## Computed work function and density of states near the Fermi level for films with (311) faces

We calculate work function and density of states near the Fermi level for 6 films with (311) faces with LDA, running VASP, and list the results below. We take structures that were relaxed beforehand with r2SCAN, not with the method of these calculations.

```
crystal     crystal structure    film  work function (eV)  DOS within 0.2 eV of the Fermi level (states/eV per atom)
Ni3Si(311)         Cu3Au type   7.3 Å               4.995                                                       0.92
Ir(311)                   fcc  13.9 Å               5.612                                                       1.14
Al2Pt(311)       antifluorite  14.2 Å               4.584                                                       0.44
Pt(311)                   fcc   5.9 Å               6.280                                                       1.24
Ta(311)                   bcc   5.4 Å               4.063                                                       1.48
NiSi2(311)           fluorite  19.5 Å               5.087                                                       0.27
```

Among these crystals, Pt(311) shows the largest work function (6.280 eV), while Ta(311) shows the smallest (4.063 eV). The work function does not follow the density of states near the Fermi level in any clear way here.